# Computed Poisson's ratio, Debye temperature and maximum zone-centre phonon frequency without LO shift for crystals of space group P2/m

Below are 11 crystals of space group P2/m with their Poisson's ratio, Debye temperature and maximum zone-centre phonon frequency without LO shift, each calculated with MACE-MPA-0 using MACE 0.3.16.

| crystal | Poisson's ratio | elastic Debye temperature (K) | max. phonon at Γ, no LO shift (cm⁻¹) |
|---|---|---|---|
| CuAuSnBi | 0.3710 | 157.4 | 172.9 |
| Cd2Sn4Se3S3 | 0.3493 | 204.7 | 193.3 |
| CoNi3Sn4 | 0.3268 | 289.2 | 236.3 |
| MnFe3NiPt3 | 0.3196 | 349.4 | 257.9 |
| Ni7Pd | 0.3102 | 459.1 | 288.2 |
| Al5Cu | 0.3774 | 341.7 | 300.1 |
| Y4PClO4 | 0.2652 | 428.2 | 460.5 |
| ZrTiV2N4 | 0.3048 | 648.3 | 557.2 |
| Y6ScInN8 | 0.2154 | 586.4 | 558.5 |
| Y6ScGaN8 | 0.2631 | 531.4 | 568.1 |
| InCu7O4 | 0.4300 | 177.7 | 589.9 |

As a rule, the Poisson's ratio is lower where the Debye temperature is higher, with some exceptions. One exception is Al5Cu, with a Debye temperature of 341.7 K and a Poisson's ratio of 0.3774, compared with Cd2Sn4Se3S3, with a Debye temperature of 204.7 K and a Poisson's ratio of 0.3493. Its Debye temperature is higher, but its Poisson's ratio is higher.